Using VASP with r2SCAN+D3(BJ), the substitution energy and density of states near the Fermi level were calculated for 9 bromine-doped crystals that contain selenium. The table shows the results.

```
crystal     crystal structure                      defect  substitution energy (eV)  DOS within 0.4 eV of the Fermi level (states/eV per atom)
PdPt5Se12                C2/m  Br-doped, cell of 36 atoms                      0.20                                                       0.19
TaMoTe2Se2               P3m1  Br-doped, cell of 24 atoms                     -1.33                                                       0.24
AuSe                     C2/m  Br-doped, cell of 24 atoms                      0.29                                                       0.18
Sn2TeSeS2                  Cm  Br-doped, cell of 24 atoms                     -0.33                                                       0.22
TiMoSe2S2                P3m1  Br-doped, cell of 24 atoms                     -0.14                                                       0.31
Sb8Se3                   R-3m  Br-doped, cell of 33 atoms                     -0.01                                                       0.24
TaPt3Se4S4               P3m1  Br-doped, cell of 36 atoms                     -0.09                                                       0.19
Hf3WSe8                  Pmm2  Br-doped, cell of 24 atoms                     -0.57                                                       0.47
NbSe2                   P-6m2  Br-doped, cell of 36 atoms                     -0.63                                                       0.71
```

At the top of the range of density of states near the Fermi level is Br-doped NbSe2 with 0.71 states/eV per atom. At the bottom is Br-doped AuSe with 0.18 states/eV per atom. In most cases, a crystal with a higher density of states near the Fermi level has a lower substitution energy. Against this tendency, Br-doped Hf3WSe8 has a higher density of states near the Fermi level than Br-doped TaMoTe2Se2 (0.47 states/eV per atom against 0.24 states/eV per atom) and still a higher substitution energy (-0.57 eV against -1.33 eV).